Crystals of two elements: elastic constant C13, elastic constant C12, density and elastic constant C44

The table lists the elastic constant C13, elastic constant C12, density and elastic constant C44 of 9 crystals of two elements. All values were calculated with SevenNet-l3i5 in SevenNet.

```
crystal  structure  C13 (GPa)  C12 (GPa)  density (g/cm³)  C44 (GPa)
Ni3Os       I4/mmm      280.7        314             13.1      144.6
NbN         I4_1md      134.0        196              8.0      109.5
BN        wurtzite      123.3        251              3.5      243.3
Ag2Pd7       P-31m      102.9        120             11.1       38.2
AlAg2       I4/mmm       85.2         97              7.8       26.2
CdO         P6_3mc       79.3         93              6.2       17.8
TiO2        P6_222       59.9         52              2.2        2.7
HgS       wurtzite       35.3         43              7.1       11.5
MoO3        P6/mmm       14.1         74              3.8       44.8
```

In most cases, the crystal with the higher elastic constant C44 also has the higher elastic constant C12. MoO3 and AlAg2 go against this tendency. The elastic constant C44 of MoO3 is higher, at 44.8 GPa against 26.2 GPa. Yet its elastic constant C12 is lower, at 74 GPa against 97 GPa. Consider the 3 crystals that contain oxygen. Their elastic constant C44 has a mean of 21.8 GPa. The other crystals have a mean elastic constant C44 of 95.5 GPa. The highest elastic constant C44 belongs to BN. The lowest elastic constant C44 belongs to TiO2.